## Calculated minimum direct gap and density for crystals of four elements

I calculated the minimum direct gap and density for 8 crystals of four elements with PBE+U, using SIESTA 5.4.2, and put the results in the table below.

| crystal | structure | minimum direct gap (eV) | density (g/cm³) |
|---|---|---|---|
| ScCuW2O8 | P2 | 1.36 | 7.0 |
| SrTi2SnO6 | P4mm | 2.21 | 5.3 |
| Ba3HfTi2O9 | P4/mmm | 2.22 | 6.7 |
| SrCaTi2O6 | Imm2 | 2.52 | 4.4 |
| ZrHf2TiO8 | P-42m | 3.54 | 7.8 |
| SrCaZr2O6 | Imm2 | 3.66 | 4.9 |
| Sr2ZrHfO6 | I4/m | 3.80 | 6.4 |
| SrCaHf2O6 | Imm2 | 4.10 | 7.1 |

Comparing the density with the minimum direct gap across the table, there is no clear pattern. Taking the 4 crystals that contain hafnium as one group, their mean density is 7.0 g/cm³, while the other crystals average 5.4 g/cm³.